## Computed density and volume per atom for crystals that contain nitrogen

For 9 crystals that contain nitrogen, we calculated density and volume per atom with PET-MAD-S 1.6 in UPET. The results are in the table. The mean atomic mass was not computed. It is taken from each formula.

```
crystal	structure	density (g/cm³)	volume per atom (Å³)	mean atomic mass (u)
BaSrZn2N2F2	P2_1/m	5.76	15.20	53
MoN	P6_3/mmc	9.12	10.01	55
AlW3Mo2N6	Cm	11.96	9.88	71
GaB4P2N3	R3m	3.84	9.39	22
Hf5SiN8	I-4	9.57	12.80	74
LuYN2	P4/mmm	8.67	13.98	73
TiNbCN	Cm	6.60	10.49	42
Hf2NbN3	P-3m1	11.94	11.40	82
AuCSN	P6_3mc	4.94	21.43	64
```

In most cases, the crystal with the higher density also has the higher mean atomic mass. Compare AlW3Mo2N6 and Hf5SiN8. AlW3Mo2N6 has a higher density (11.96 g/cm³, against 9.57 g/cm³ for Hf5SiN8), but a lower mean atomic mass (71 u, against 74 u). For Hf5SiN8, the volume per atom is 12.80 Å³. For AlW3Mo2N6, it is 9.88 Å³. Because density is mean atomic mass divided by volume per atom, this extra room makes Hf5SiN8 the less dense one despite its heavier atoms. Across the table, the density ranges from 3.84 g/cm³ for GaB4P2N3 to 11.96 g/cm³ for AlW3Mo2N6.

Calculations like these cannot tell whether each crystal can be made. Some of them exist only on paper.